# Computed band gaps of crystals of three elements

Listed are 16 crystals of three elements with their band gaps, as calculated in VASP 6.6.1 with r2SCAN+D4. Relaxation of the structures had been done with PBEsol, ahead of the calculations listed here. The mean atomic mass came from the formula, not from the calculations.

\begin{tabular}{lrrr}
\hline
crystal & structure & band gap (eV) & mean atomic mass (u) \\
\hline
Al2GaAs3 & Imm2 & 1.8 & 58.08 \\
GaInN2 & P4/mmm & 0.0 & 53.14 \\
Zn3BeTe4 & P-43m & 2.3 & 89.44 \\
Ag3SbS3 & R3c & 0.7 & 77.36 \\
CsLi3F4 & Pm-3m & 4.1 & 28.72 \\
GaInSb2 & R3m & 0.0 & 107.02 \\
Cd4HgTe5 & R3m & 0.7 & 128.82 \\
LaMgAg2 & Heusler & 0.0 & 94.74 \\
Ga2Te2Se & Cc & 1.3 & 94.72 \\
Ag2TeO3 & C2/m & 1.2 & 65.22 \\
La3In4Cl & I4/mcm & 0.0 & 113.93 \\
La3In4I & I4/mcm & 0.0 & 125.36 \\
CdCO3 & R-3c & 3.5 & 34.48 \\
MgCd3O4 & Pm-3m & 0.5 & 53.19 \\
Li3SbS3 & R3c & 2.8 & 34.11 \\
Al3InN4 & P3m1 & 1.8 & 31.47 \\
\hline
\end{tabular}

The 3 crystals that contain lanthanum had a mean band gap of 0.0 eV, the others one of 1.6 eV. On the whole, a higher mean atomic mass went with a smaller band gap in this table. Against this tendency, Ga2Te2Se had a higher mean atomic mass than GaInN2 (94.72 u and 53.14 u) but a larger band gap (1.3 eV and 0.0 eV). Zn3BeTe4 and MgCd3O4 were a further exception: Zn3BeTe4 had the higher mean atomic mass (89.44 u against 53.19 u), yet its band gap was larger than that of MgCd3O4 (2.3 eV against 0.5 eV).